## Calculated density, formation energy and mean nearest-neighbour distance for crystals of space group P-6m2

This table covers 6 crystals of space group P-6m2. It gives their density, formation energy and mean nearest-neighbour distance, calculated with PBEsol. The program was VASP. The mean atomic mass is taken directly from the formula. The calculations describe each crystal but not its preparation. Some of these crystals are purely theoretical.

\begin{tabular}{lrrrr}
\hline
crystal & density (g/cm³) & formation energy (eV/atom) & mean nearest-neighbour distance (Å) & mean atomic mass (u) \\
\hline
Na4CaCS & 1.9 & 0.04 & 2.6804 & 25.2 \\
AlInSn4P2 & 6.0 & 0.04 & 2.8032 & 84.8 \\
RbCd6Au4 & 10.5 & -0.17 & 2.8475 & 140.7 \\
Mg3Au & 5.5 & -0.20 & 2.8634 & 67.5 \\
La2Y2Si3 & 4.2 & -0.36 & 2.7554 & 77.1 \\
BaSrV2O6 & 5.4 & -2.72 & 2.1054 & 42.3 \\
\hline
\end{tabular}

In most cases a higher density goes with a higher mean atomic mass. This is a tendency, not a law. Compare Mg3Au and La2Y2Si3. The density of Mg3Au is higher: 5.5 g/cm³ against 4.2 g/cm³. But its mean atomic mass is lower: 67.5 u against 77.1 u. For La2Y2Si3 the mean atomic mass is higher than for Mg3Au. The density of La2Y2Si3 is nonetheless lower. This follows from the volumes per atom, 30.4 Å³ for La2Y2Si3 and 20.4 Å³ for Mg3Au. The density ranges from 1.9 g/cm³ for Na4CaCS to 10.5 g/cm³ for RbCd6Au4.